The table below lists the mean nearest-neighbour distance and formation energy of 18 crystals of space group R3m, all calculated with PET-OMAD-S+D3(BJ) in UPET.

```
crystal,mean nearest-neighbour distance (Å),formation energy (eV/atom)
Sc2AlIn2N5,2.189,-1.09
NaHS,1.746,-0.80
Cd2SeS,2.525,-0.57
Ga6InN7,1.943,-0.55
Al5As2P3,2.365,-0.44
BiSbSe3,2.832,-0.32
Ga2AsP,2.354,-0.31
Zn4PbTe5,2.642,-0.23
ZrSi3C4,1.912,-0.10
In5SbAs4,2.624,-0.09
As2Te2Se,2.752,-0.05
AlIn3Sb3As,2.604,-0.03
AlIn4Sb3As2,2.662,-0.02
AlIn4Sb3P2,2.618,-0.01
Si4SnC5,1.894,0.00
ZrSiC2,1.959,0.04
AlB3SbAs3,2.166,0.21
SnPbSb2,2.836,0.23
```

- No clear connection between the mean nearest-neighbour distance and the formation energy can be seen among these crystals.
- Averaged over the 7 crystals that contain antimony, the formation energy is 0.00 eV/atom. For the remaining crystals the mean is -0.37 eV/atom.
- Little separates Ga6InN7 and ZrSiC2 in mean nearest-neighbour distance (1.943 Å and 1.959 Å), but their formation energy clearly differs, at -0.55 eV/atom and 0.04 eV/atom respectively.
- The highest formation energy in the table belongs to SnPbSb2 (0.23 eV/atom), while Sc2AlIn2N5 has the lowest (-1.09 eV/atom).